### Densities of states near the Fermi level for a set of crystals that contain indium

This entry covers 9 crystals that contain indium. Their densities of states near the Fermi level were calculated with PBE, using Elk 10.4.9. All calculations start from structures that had been relaxed with LDA. The mean atomic mass is not a calculated result. It follows from the formula.

\begin{tabular}{lrrr}
\hline
crystal & structure & DOS within 0.2 eV of the Fermi level (states/eV per atom) & mean atomic mass (u) \\
\hline
In2SbP & P3m1 & 0.04 & 95.59 \\
LiInO & P4/mmm & 0.14 & 45.92 \\
NaInO & P4/mmm & 0.21 & 51.27 \\
InAgO & P4/mmm & 0.22 & 79.56 \\
InAuO & P4/mmm & 0.34 & 109.26 \\
InAuPd2 & Heusler & 0.37 & 131.16 \\
MgIn3 & Cu3Au type & 0.38 & 92.19 \\
LuIn3 & Cu3Au type & 0.43 & 129.86 \\
LaIn3 & Cu3Au type & 0.53 & 120.84 \\
\hline
\end{tabular}

Where the mean atomic mass is higher, the density of states near the Fermi level is mostly higher too. In2SbP and NaInO do not fit the tendency. The mean atomic mass is 95.59 u for In2SbP and 51.27 u for NaInO. The density of states near the Fermi level is 0.04 states/eV per atom for In2SbP and 0.21 states/eV per atom for NaInO, so the density of states near the Fermi level of In2SbP is lower.